## Results for crystals of space group P4/mmm that contain oxygen: maximum atomic spin moments

We consider 11 crystals of space group P4/mmm that contain oxygen. Their maximum atomic spin moments were computed in Quantum ESPRESSO 7.5 at the PBE level and are listed below. The mean atomic mass in the table was not computed. It is fixed by the chemical formula.

```
crystal     mean atomic mass (u)  max. spin moment of an atom (μB)
MnPdO2                     48.34                              4.07
LaAl2FeO6                  34.47                              3.85
Ba2TaFeO6                  60.74                              3.42
La3MnAl2O9                 44.64                              3.02
Sr3ZnFe2O6                 44.66                              2.84
La2FeCoO6                  48.86                              2.71
SrFeCO2                    37.49                              2.03
LiCoO2                     24.47                              1.90
TiRuPb2O6                  65.93                              0.42
La3TiAl2O9                 44.17                              0.38
TiNbPb2O6                  65.12                              0.06
```

The maximum atomic spin moment reaches its maximum for MnPdO2 and its minimum for TiNbPb2O6. The two values are 4.07 μB and 0.06 μB. For these crystals, the mean atomic mass and the maximum atomic spin moment appear to be unrelated.

A caution is in order. Calculations like these do not establish that each crystal can be made, and some exist only on paper.